The table below gives the change in volume per atom, distance to the site's neighbours and density of states near the Fermi level for 9 sulfur-doped crystals. All values were obtained from PBEsol calculations carried out in the unnamed code.

```
crystal  crystal structure                     defect  change in volume (%)  mean distance to neighbours (Å)  DOS within 0.4 eV of the Fermi level (states/eV per atom)
K4PCl                 R-3m  S-doped, cell of 24 atoms                  0.01                           3.2210                                                        0.1
HgGeSb2                R3m  S-doped, cell of 28 atoms                 −1.30                           2.8536                                                        0.3
CdSe             rock salt  S-doped, cell of 54 atoms                 −0.44                           2.7467                                                        0.3
ZrTa5C6              P-3m1  S-doped, cell of 48 atoms                  1.80                           2.4373                                                        0.3
NbC              rock salt  S-doped, cell of 54 atoms                  1.63                           2.4308                                                        0.4
MnTe                  Cmcm  S-doped, cell of 32 atoms                 −1.24                           2.4239                                                        0.7
ScTaC2                R-3m  S-doped, cell of 28 atoms                  3.05                           2.4236                                                        0.2
Sr3MnN3             P6_3/m  S-doped, cell of 28 atoms                  3.90                           2.1298                                                        0.5
RuO3                P6_322  S-doped, cell of 24 atoms                  3.89                           1.9718                                                        0.5
```

The change in volume per atom ranges from −1.30 % for S-doped HgGeSb2 to 3.90 % for S-doped Sr3MnN3. In general, the change in volume per atom decreases as the distance to the site's neighbours increases, so that a larger distance to the site's neighbours mostly goes with a smaller change in volume per atom. This trend is not without exceptions. S-doped K4PCl has a larger distance to the site's neighbours than S-doped MnTe (3.2210 Å against 2.4239 Å), yet its change in volume per atom is larger (0.01 % against −1.24 %). S-doped MnTe and S-doped ScTaC2 have nearly the same distance to the site's neighbours (2.4239 Å and 2.4236 Å) but clearly different values of the change in volume per atom (−1.24 % and 3.05 %).